### Films with (111) faces: density of states near the Fermi level, work function, mean nearest-neighbour distance and surface energy

For 9 films with (111) faces, the density of states near the Fermi level, work function, mean nearest-neighbour distance and surface energy were calculated with LDA in Quantum ESPRESSO 7.5 and are given in the table.

```json
[
  {"crystal": "Nb(111)", "crystal structure": "bcc", "film": "7.5 Å", "DOS within 0.2 eV of the Fermi level (states/eV per atom)": 1.1, "work function (eV)": 3.99, "mean nearest-neighbour distance (Å)": 2.652, "surface energy (J/m²)": 2.74},
  {"crystal": "In(111)", "crystal structure": "fcc", "film": "10.7 Å", "DOS within 0.2 eV of the Fermi level (states/eV per atom)": 0.4, "work function (eV)": 4.03, "mean nearest-neighbour distance (Å)": 3.185, "surface energy (J/m²)": 0.44},
  {"crystal": "Al(111)", "crystal structure": "fcc", "film": "20.9 Å", "DOS within 0.2 eV of the Fermi level (states/eV per atom)": 0.4, "work function (eV)": 4.22, "mean nearest-neighbour distance (Å)": 2.816, "surface energy (J/m²)": 0.96},
  {"crystal": "Al2Ru(111)", "crystal structure": "antifluorite", "film": "13.3 Å", "DOS within 0.2 eV of the Fermi level (states/eV per atom)": 0.4, "work function (eV)": 4.71, "mean nearest-neighbour distance (Å)": 2.449, "surface energy (J/m²)": 1.52},
  {"crystal": "Ag3Hg(111)", "crystal structure": "Cu3Au type", "film": "7.1 Å", "DOS within 0.2 eV of the Fermi level (states/eV per atom)": 0.3, "work function (eV)": 4.80, "mean nearest-neighbour distance (Å)": 2.852, "surface energy (J/m²)": 0.94},
  {"crystal": "FeNi3(111)", "crystal structure": "Cu3Au type", "film": "6.0 Å", "DOS within 0.2 eV of the Fermi level (states/eV per atom)": 1.0, "work function (eV)": 5.45, "mean nearest-neighbour distance (Å)": 2.409, "surface energy (J/m²)": 2.61},
  {"crystal": "Ni(111)", "crystal structure": "fcc", "film": "9.9 Å", "DOS within 0.2 eV of the Fermi level (states/eV per atom)": 1.7, "work function (eV)": 5.52, "mean nearest-neighbour distance (Å)": 2.406, "surface energy (J/m²)": 2.54},
  {"crystal": "ZnPt3(111)", "crystal structure": "Cu3Au type", "film": "4.5 Å", "DOS within 0.2 eV of the Fermi level (states/eV per atom)": 1.0, "work function (eV)": 5.61, "mean nearest-neighbour distance (Å)": 2.672, "surface energy (J/m²)": 2.00},
  {"crystal": "Au(111)", "crystal structure": "fcc", "film": "11.7 Å", "DOS within 0.2 eV of the Fermi level (states/eV per atom)": 0.3, "work function (eV)": 5.65, "mean nearest-neighbour distance (Å)": 2.853, "surface energy (J/m²)": 1.18}
]
```

A tendency is seen for the mean nearest-neighbour distance to be smaller in crystals whose surface energy is higher. This does not hold for Nb(111) and Ni(111). The surface energy of Nb(111) is higher, 2.74 J/m² against 2.54 J/m², while its mean nearest-neighbour distance is larger, 2.652 Å against 2.406 Å. The largest mean nearest-neighbour distance in the table is found for In(111) (3.185 Å), the smallest for Ni(111) (2.406 Å).